The table below lists the electronic permittivity and elastic constant C11 of 11 crystals that contain indium, calculated with PBEsol in VASP 6.6.1.

| crystal | electronic relative permittivity | C11 (GPa) |
|---|---|---|
| Al2InAsP2 (I-4m2) | 9.6 | 135 |
| Al4GaInP6 (P3m1) | 9.1 | 149 |
| Al2Ga3InP6 (P-4m2) | 10.0 | 153 |
| LiInO2 (I4_1/amd) | 4.4 | 215 |
| ScInN2 (P3m1) | 6.9 | 225 |
| VInC2 (P6_3mc) | 17.2 | 232 |
| ScAl2InN4 (P3m1) | 6.0 | 267 |
| YGaInN3 (P3m1) | 9.8 | 295 |
| YAlGaInO6 (R3) | 4.4 | 338 |
| Ga2InN3 (P-3m1) | 9.1 | 388 |
| Sc3Al2InN6 (P3m1) | 9.3 | 423 |

Among these crystals, Sc3Al2InN6 has the highest elastic constant C11, at 423 GPa, and Al2InAsP2 the lowest, at 135 GPa. The values in the table reveal no clear connection between elastic constant C11 and electronic permittivity. Of the crystals in the table, 3 contain phosphorus. Their mean elastic constant C11 is 146 GPa, against 298 GPa for the others.